Calculated work function and density of states near the Fermi level of films that contain tungsten

The table below lists work function and density of states near the Fermi level for 11 films that contain tungsten. All values were calculated with PBE in GPAW.

```
crystal	crystal structure	film	work function (eV)	DOS within 0.2 eV of the Fermi level (states/eV per atom)
IrWO5(110)	Amm2	5.5 Å	7.29	0.6
NbWO4(100)	Cmmm	7.0 Å	5.12	0.8
NbWMo(001)	Cmcm	6.8 Å	4.62	1.2
W5Mo(010)	Cmmm	4.5 Å	4.57	1.0
TiNiWMo(110)	F-43m	6.6 Å	4.56	1.2
Ta2W(110)	P4/mmm	4.6 Å	4.53	1.2
CuW(110)	P4/mmm	7.5 Å	4.40	0.8
K2WCl6(111)	Fm-3m	5.8 Å	4.14	1.4
WMo3(0001)	R-3m	3.7 Å	4.08	1.5
W7Mo2(001)	–	14 Å, Mo at the surface	3.86	0.7
Nb3Al4W3Si8(010)	–	12 Å, Al at the surface	3.31	0.5
```

We find no clear connection between the work function and the density of states near the Fermi level in this set. Among these crystals, IrWO5(110) has the largest work function (7.29 eV) and Nb3Al4W3Si8(010) the smallest (3.31 eV).